**Crystals that contain niobium: elastic constant C11, formation energy and bulk modulus**

For 11 crystals that contain niobium, the elastic constant C11, formation energy and bulk modulus were calculated with SevenNet-l3i5, using SevenNet. The results are gathered in the table below. The mean atomic mass follows from the formula alone, so it is not among the calculated results.

\begin{tabular}{lrrrr}
\hline
crystal & C11 (GPa) & formation energy (eV/atom) & bulk modulus (GPa) & mean atomic mass (u) \\
\hline
LaNbSi2O8 (I-4m2) & 280 & -2.7555 & 165.1 & 34.66 \\
Hf2NbO6 (P-3m1) & 379 & -3.0396 & 257.2 & 60.65 \\
NbRhIr2 (P4/mmm) & 387 & -0.5520 & 288.0 & 145.06 \\
Na2TaNbO6 (Fm-3m) & 414 & -2.5136 & 186.2 & 41.58 \\
Ta2NbC3 (P3) & 266 & -0.1147 & 247.9 & 81.81 \\
HfNb2V2N5 (I4mm) & 415 & -1.1048 & 286.7 & 53.62 \\
Ta2NbVC4 (P-6m2) & 371 & -0.1571 & 226.5 & 69.22 \\
Nb2CuPt (P4/mmm) & 190 & -0.2112 & 177.2 & 111.11 \\
NbAlW2 (Heusler) & 326 & -0.0144 & 279.9 & 121.89 \\
NbGaPb2O6 (P4/mmm) & 277 & -1.7884 & 153.7 & 67.30 \\
TaNb3Ge4Sn2Sb2 (I4mm) & 256 & -0.2539 & 132.3 & 102.59 \\
\hline
\end{tabular}

There is a tendency in the table for the elastic constant C11 to be higher where the bulk modulus is higher. We should not read too much into this tendency. For NbAlW2 the bulk modulus is 279.9 GPa and for Na2TaNbO6 it is 186.2 GPa, so NbAlW2 has the higher bulk modulus. Its elastic constant C11, however, is lower, at 326 GPa against 414 GPa. Likewise, Ta2NbC3 has a higher bulk modulus than LaNbSi2O8 (247.9 GPa and 165.1 GPa), and still its elastic constant C11 is lower, at 266 GPa for Ta2NbC3 and 280 GPa for LaNbSi2O8. The bulk modulus of NbRhIr2, 288.0 GPa, is the highest in the table, while that of TaNb3Ge4Sn2Sb2, 132.3 GPa, is the lowest.